For 6 films with (010) faces, the minimum direct gap and ionisation energy given below were calculated with PW91 in SIESTA. The calculations rest on structures relaxed earlier with r2SCAN.

| crystal | crystal structure | film | minimum direct gap (eV) | ionisation energy (eV) |
|---|---|---|---|---|
| Cu2SnS3(010) | Cc | 17.5 Å | 0.20 | 4.84 |
| ScIn2Cu3O6(010) | C2/m | 9.8 Å | 0.78 | 4.46 |
| AlGaIn2Sb4(010) | Cm | 9.1 Å | 1.08 | 4.56 |
| SrCaZn4P4(010) | C2/m | 8.0 Å | 1.51 | 3.79 |
| Pb5Se2S3(010) | Immm | 6.1 Å | 1.55 | 4.47 |
| AlGaS3(010) | Cc | 9.6 Å | 2.06 | 6.23 |

The ionisation energy ranges from 3.79 eV for SrCaZn4P4(010) to 6.23 eV for AlGaS3(010). Knowing the minimum direct gap of a crystal in this set says little about its ionisation energy. Averaged over the 3 crystals that contain sulfur, the ionisation energy is 5.18 eV, against 4.27 eV for the rest.